# Table of formation energy and minimum direct gap: crystals that contain selenium

The table lists formation energy and minimum direct gap for 13 crystals that contain selenium, calculated with PBE+D3(BJ) in GPAW 26.7.0. The mean atomic mass is derived from the formula alone.

```
crystal              formation energy (eV/atom)  minimum direct gap (eV)  mean atomic mass (u)
Zr3HfSe7S (P3m1)                          -1.39                     0.85                 86.42
Hf4PtSe2S8 (Cm)                           -1.34                     0.80                 88.23
Zr3HfSe8 (Pmm2)                           -1.21                     0.72                 90.33
Sc4Te5Se (Cm)                             -1.17                     0.18                 89.68
W3MoSe3S5 (Pm)                            -0.83                     1.18                 87.06
BiSbSe2Cl2 (P2_1/m)                       -0.66                     1.49                 93.26
Sn2SeS3 (Pmc2_1)                          -0.50                     0.86                 68.76
Pt2Sn2SeS7 (P3m1)                         -0.46                     1.20                 77.58
MoTeSe (P3m1)                             -0.46                     0.73                100.84
GaIn7TeSe7 (P3m1)                         -0.45                     0.16                 97.12
Re3Te2Se2Br (P-1)                         -0.31                     0.82                131.46
CdPbTeSe (R3m)                            -0.18                     0.99                131.55
PSeS (C2/m)                               -0.02                     0.57                 47.34
```

The minimum direct gap is largest for BiSbSe2Cl2, at 1.49 eV, and smallest for GaIn7TeSe7, at 0.16 eV. In this table, minimum direct gap and mean atomic mass show no clear relation.